Sheets that contain hafnium and their calculated electron affinity, band gap and ionisation energy

For 8 sheets that contain hafnium we calculated the electron affinity, band gap and ionisation energy with HSE06@PBE in GPAW, and the table collects the results. One thing to keep in mind is that the structures were relaxed with PBE+D3(BJ) before these calculations were done.

| crystal | form | electron affinity (eV) | band gap (eV) | ionisation energy (eV) |
|---|---|---|---|---|
| HfO2 | 3 layers | 2.614 | 6.439 | 9.1 |
| Zr3HfS8 | single layer | 4.866 | 2.079 | 6.9 |
| HfS2 | 2 layers | 4.819 | 2.054 | 6.9 |
| ZrHf2Se3S3 | 2 layers | 4.790 | 1.421 | 6.2 |
| Hf2Se3S | single layer | 4.691 | 1.399 | 6.1 |
| HfSe2 | 3 layers | 4.712 | 1.157 | 5.9 |
| HfPt2Se6 | 2 layers | 4.517 | 1.050 | 5.6 |
| HfPtSe4 | 2 layers | 4.575 | 0.979 | 5.6 |

The band gap spans from 0.979 eV for HfPtSe4 up to 6.439 eV for HfO2. If you sort by band gap, the ionisation energy tends to climb along with it. It is a tendency, not a strict rule. If we split the table, the 5 crystals that contain selenium average 1.201 eV in band gap, and the others average 3.524 eV.